For 12 films with (100) faces, the table gives the surface energy and mean nearest-neighbour distance as calculated with PET-OMAD-S in UPET 0.3.1.

```
crystal,crystal structure,film,surface energy (J/m²),mean nearest-neighbour distance (Å)
Mg2SiSnN4(100),I-4,11.8 Å,2.896,1.865
TaNbN2(100),Imm2,10.1 Å,3.272,2.119
HfTa4C5(100),C2/m,13.7 Å,3.885,2.138
Nb2C(100),Pnma,21.7 Å,2.973,2.154
Si3Ge2C(100),I-4m2,5.4 Å,1.162,2.159
Zn4TeSe2S(100),I-42m,8.5 Å,0.836,2.331
Al3AsP2(100),Pmn2_1,7.9 Å,0.922,2.353
WSi2(100),I4/mmm,8.1 Å,2.807,2.559
Ti2SiGe3(100),C2,4.3 Å,1.353,2.574
SrPd2Ge2(100),I4/mmm,6.6 Å,0.916,2.601
MgZnHgTe3(100),Imm2,6.7 Å,0.282,2.687
SnPb4Se5(100),I4/mmm,6.4 Å,0.579,2.860
```

At the extremes of surface energy stand HfTa4C5(100) with 3.885 J/m² and MgZnHgTe3(100) with 0.282 J/m². A larger mean nearest-neighbour distance mostly goes with a lower surface energy. A counterexample is Ti2SiGe3(100), whose mean nearest-neighbour distance of 2.574 Å is larger than the 2.331 Å of Zn4TeSe2S(100), while its surface energy, 1.353 J/m², is higher than the 0.836 J/m² found for Zn4TeSe2S(100). HfTa4C5(100) and Si3Ge2C(100) have nearly the same mean nearest-neighbour distance, 2.138 Å and 2.159 Å, but clearly different values of surface energy, 3.885 J/m² and 1.162 J/m². Averaged over the 3 crystals that contain carbon, the surface energy is 2.673 J/m², against 1.540 J/m² for the rest.